### Table: volume per atom, density and effective electron mass for crystals of space group Cm that contain oxygen

We ran WC calculations in SIESTA on 9 crystals of space group Cm that contain oxygen and collected their volume per atom, density and effective electron mass in the table below.

```
crystal    volume per atom (Å³)  density (g/cm³)  electron mass (mₑ)
Ta2O5                     12.65            8.287                2.51
Zr2HfSiO8                 12.79            5.594                0.94
In2SiGeO7                 12.47            5.354                0.29
Nb2O5                     12.72            4.956                3.09
MgZnGeO4                  11.97            4.485                0.28
Y2SiGeO7                  13.50            4.368                0.48
MgZnSiO4                  11.12            3.878                0.35
Mg2TiSiO6                  9.93            3.689                2.45
V2O5                      11.94            3.614                3.73
```

Do not look for a trend between the density and the effective electron mass here, because the table does not show one. No crystal in the table has an effective electron mass above that of V2O5 (3.73 mₑ) or below that of MgZnGeO4 (0.28 mₑ). If we take only the 3 crystals that contain germanium, the effective electron mass averages 0.35 mₑ. Over the remaining crystals it averages 2.18 mₑ. A calculation like this cannot show whether each crystal can be made, and a few of them are known only on paper.